The table below lists the maximum gap near the Fermi level, distance to the site's neighbours and change in volume per atom of 11 germanium-doped crystals. All values were calculated with PBEsol in VASP.

| crystal | crystal structure | defect | max. gap near the Fermi level (eV) | mean distance to neighbours (Å) | change in volume (%) |
|---|---|---|---|---|---|
| HfSiO4 | I4_1/amd | Ge-doped, cell of 36 atoms | 1.57 | 2.11 | 4.135 |
| GaHO2 | Pmn2_1 | Ge-doped, cell of 32 atoms | 2.65 | 2.06 | 2.419 |
| SrZnPF | P4/nmm | Ge-doped, cell of 32 atoms | 0.47 | 2.53 | 0.923 |
| Si5SnC6 | P3m1 | Ge-doped, cell of 48 atoms | 0.66 | 1.97 | 0.568 |
| ScInN2 | R-3m | Ge-doped, −2% biaxial strain in the (0001) plane, cell of 28 atoms | 1.11 | 2.20 | -0.293 |
| AlBiO3 | R3c | Ge-doped, cell of 40 atoms | 1.86 | 2.22 | -0.418 |
| InAlN2 | I-42d | Ge-doped, +1.2% biaxial strain in the (001) plane, cell of 32 atoms | 1.29 | 1.96 | -0.698 |
| In2O3 | R-3c | Ge-doped, cell of 30 atoms | 0.76 | 1.98 | -1.236 |
| HfSiSn2O8 | Cmm2 | Ge-doped, cell of 48 atoms | 1.99 | 1.95 | -1.435 |
| ZrO2 | rutile | Ge-doped, cell of 24 atoms | 2.74 | 1.95 | -3.220 |
| SnSe2O6 | Pa-3 | Ge-doped, cell of 36 atoms | 3.09 | 1.90 | -4.428 |

There is a general tendency for the distance to the site's neighbours and the change in volume per atom to rise together, so a larger distance to the site's neighbours usually comes with a larger change in volume per atom. Ge-doped AlBiO3 departs from this tendency: its distance to the site's neighbours is larger than that of Ge-doped GaHO2 (2.22 Å against 2.06 Å), yet its change in volume per atom is smaller (-0.418 % against 2.419 %).

Ge-doped SrZnPF and Ge-doped HfSiO4 also go against the tendency. Although Ge-doped SrZnPF has a larger distance to the site's neighbours than Ge-doped HfSiO4, at 2.53 Å versus 2.11 Å, the change in volume per atom of Ge-doped SrZnPF is smaller, with 0.923 % against 4.135 % for Ge-doped HfSiO4. The mean distance to the site's neighbours is 1.94 Å for the 3 crystals that contain tin and 2.13 Å for the others. Ge-doped Si5SnC6 and Ge-doped ZrO2 are almost equal in distance to the site's neighbours, at 1.97 Å and 1.95 Å, yet they differ clearly in change in volume per atom, which is 0.568 % for Ge-doped Si5SnC6 and -3.220 % for Ge-doped ZrO2.